We collect here the mean nearest-neighbour distance and maximum zone-centre phonon frequency without LO shift of 20 crystals of space group Pmn2_1. SevenNet-l3i5 calculations in SevenNet 0.13.0 provide every value. The calculations say nothing about whether each of these crystals can be made, and some remain purely on paper.

| crystal | mean nearest-neighbour distance (Å) | max. phonon at Γ, no LO shift (cm⁻¹) |
|---|---|---|
| NiCuAgSn | 2.625 | 209.25 |
| NiPdGe2 | 2.432 | 240.64 |
| FeBiBr | 2.532 | 255.40 |
| MnCdS2 | 2.451 | 286.26 |
| NiIrSiGe | 2.420 | 309.12 |
| Cu2HgSiTe4 | 2.609 | 322.96 |
| Zn2GaAgS4 | 2.347 | 336.85 |
| CuAgAs2S2 | 2.325 | 353.24 |
| CoAuSi2 | 2.307 | 362.62 |
| Pt2SiGe | 2.508 | 363.19 |
| Co2ReWP2 | 2.254 | 418.91 |
| MnCo2WP2 | 2.275 | 422.35 |
| MnCu2SiS4 | 2.222 | 487.78 |
| ZrNbO4 | 2.059 | 666.57 |
| NbVO5 | 1.794 | 945.97 |
| AlBN2 | 1.644 | 960.47 |
| BaCaH4 | 2.389 | 1038.31 |
| PbSO4 | 1.660 | 1045.63 |
| CaPbH4 | 2.288 | 1115.59 |
| SrCaH4 | 2.352 | 1121.20 |

The table shows a tendency for the maximum zone-centre phonon frequency without LO shift to decrease as the mean nearest-neighbour distance increases. SrCaH4 and MnCu2SiS4 run against this trend: SrCaH4 has the larger mean nearest-neighbour distance (2.352 Å against 2.222 Å), yet its maximum zone-centre phonon frequency without LO shift is higher, 1121.20 cm⁻¹ against 487.78 cm⁻¹.

A further exception involves BaCaH4 and Co2ReWP2. The mean nearest-neighbour distance of BaCaH4 is larger than that of Co2ReWP2 (2.389 Å versus 2.254 Å), but the maximum zone-centre phonon frequency without LO shift of BaCaH4, at 1038.31 cm⁻¹, is higher than the 418.91 cm⁻¹ of Co2ReWP2. The mean nearest-neighbour distance ranges from 1.644 Å for AlBN2 to 2.625 Å for NiCuAgSn. NiIrSiGe and BaCaH4 have nearly the same mean nearest-neighbour distance, 2.420 Å and 2.389 Å, but their maximum zone-centre phonon frequency without LO shift differs clearly: 309.12 cm⁻¹ against 1038.31 cm⁻¹.